The densities of states near the Fermi level given here for 6 crystals of space group Pmc2_1 are calculated values, obtained with PBEsol in CP2K. The structures used had been relaxed beforehand with PBE. The column of mean atomic mass is taken from the formulae and does not depend on the calculations.

| crystal | mean atomic mass (u) | DOS within 0.2 eV of the Fermi level (states/eV per atom) |
|---|---|---|
| PdPtSi2 | 89 | 0.25 |
| CoPdSi2 | 55 | 0.30 |
| NiPdSi2 | 55 | 0.26 |
| Ni2SiGe | 55 | 0.31 |
| VPdSi2 | 53 | 0.70 |
| CoNiSi2 | 43 | 0.34 |

The highest density of states near the Fermi level in the table is found for VPdSi2 (0.70 states/eV per atom), the lowest for PdPtSi2 (0.25 states/eV per atom). A higher density of states near the Fermi level is in general accompanied by a lower mean atomic mass. One departure is seen for VPdSi2, whose density of states near the Fermi level of 0.70 states/eV per atom is higher than the 0.34 states/eV per atom of CoNiSi2, while its mean atomic mass of 53 u is higher than the 43 u of CoNiSi2.